We have now calculated the density, shear modulus and elastic constant C11 for 12 crystals that contain selenium, using r2SCAN in VASP, and the results are collected in the table.

| crystal | structure | density (g/cm³) | shear modulus (GPa) | C11 (GPa) |
|---|---|---|---|---|
| GaBiSeO6 | P312 | 6.935 | 72.1 | 295 |
| Sn3PbSe4 | Pm-3m | 6.568 | 30.3 | 134 |
| Cd2SeS | R-3m | 6.419 | 35.7 | 122 |
| GaAgSe2 | P-4m2 | 5.614 | 18.4 | 94 |
| HgSe | rock salt | 9.770 | 18.5 | 88 |
| TlCuSe2 | P-4m2 | 6.865 | 18.7 | 83 |
| MgHg3Se2S2 | R3m | 6.528 | 15.1 | 78 |
| MgCdSe2 | R3m | 4.446 | 16.4 | 78 |
| HgCdSe2 | P-4m2 | 6.674 | 14.3 | 76 |
| Cd4TeSe3 | P3m1 | 5.551 | 14.5 | 69 |
| Cd2SeS | I-42d | 5.141 | 16.1 | 68 |
| Sn2Te3Se | R-3m | 5.979 | 11.7 | 44 |

On the whole, the shear modulus follows the elastic constant C11 upward, although some crystals may not fit the trend. Compare GaAgSe2 with TlCuSe2. The elastic constant C11 is higher for GaAgSe2 (94 GPa against 83 GPa), but the shear modulus of GaAgSe2 is lower (18.4 GPa against 18.7 GPa). GaBiSeO6 comes out on top for elastic constant C11 with 295 GPa, while Sn2Te3Se sits at the bottom with 44 GPa.